# Calculated work function and density of states near the Fermi level of films with (10-10) faces

For each of 7 films with (10-10) faces, the table shows the work function and density of states near the Fermi level. These are calculated values (RPBE, SIESTA 5.4.2). All structures had been relaxed with PBEsol before these calculations.

| crystal | crystal structure | film | work function (eV) | DOS within 0.2 eV of the Fermi level (states/eV per atom) |
|---|---|---|---|---|
| NaLi6Sc(10-10) | R-3m | 7.2 Å | 2.1 | 0.8 |
| Li5Mg(10-10) | P-62m | 13.7 Å | 2.3 | 0.5 |
| HfTiN2(10-10) | P-3m1 | 10.5 Å | 3.5 | 0.4 |
| CoCuSn2(10-10) | P-3m1 | 13.8 Å | 3.9 | 0.7 |
| Ta2NbN3(10-10) | – | 14 Å, N at the surface | 4.3 | 0.4 |
| Ta6Nb3C2N7(10-10) | – | 14 Å, C at the surface | 4.3 | 0.3 |
| Ta6Nb3P2N7(10-10) | – | 14 Å, P at the surface | 4.8 | 0.3 |

In the table, 4 crystals contain nitrogen. Their mean density of states near the Fermi level is 0.3 states/eV per atom, compared with 0.7 states/eV per atom for the rest. Ordering the crystals by rising work function puts them roughly in order of falling density of states near the Fermi level. CoCuSn2(10-10) and Li5Mg(10-10) go against this. CoCuSn2(10-10) has the larger work function (3.9 eV against 2.3 eV), yet its density of states near the Fermi level is higher (0.7 states/eV per atom against 0.5 states/eV per atom).